Crystals of space group P-3m1 that contain oxygen: band gap and lattice parameter a

The following table contains calculated values: the band gap and lattice parameter a of 12 crystals of space group P-3m1 that contain oxygen, obtained with LDA in GPAW 26.7.0. The mean atomic mass follows from the formula and is therefore not a calculated result.

```
crystal    mean atomic mass (u)  band gap (eV)  a (Å)
Mg2CuO3                   26.69          0.000   2.95
Y2MnNiO6                  38.74          0.000   3.48
Li2MnO2                   20.16          0.551   3.15
Li2SnO2                   32.92          0.728   3.32
LaSc2BiO6                 53.38          1.356   3.65
HfAl2CdO6                 44.09          1.579   3.34
Mg2CdO3                   34.84          2.259   3.04
Mg4ZnCdO6                 30.92          2.407   3.00
ZrSnO4                    45.66          2.507   3.19
LaLuSc2O6                 49.98          3.012   3.59
Y2O3                      45.16          4.162   3.60
MgH2O2                    11.66          4.665   3.10
```

In general, a higher mean atomic mass goes together with a larger lattice parameter a. Not every pair follows this pattern. For ZrSnO4 the mean atomic mass is 45.66 u and for Y2MnNiO6 it is 38.74 u, so ZrSnO4 has the higher mean atomic mass, yet the lattice parameter a of ZrSnO4, 3.19 Å, is smaller than the 3.48 Å of Y2MnNiO6.

Averaged over the 4 crystals that contain magnesium, the lattice parameter a is 3.02 Å. For the remaining crystals the mean is 3.42 Å. The lattice parameter a is largest for LaSc2BiO6, at 3.65 Å, and smallest for Mg2CuO3, at 2.95 Å.

Calculations such as these say nothing about whether each crystal can be made, and some of the crystals exist only on paper.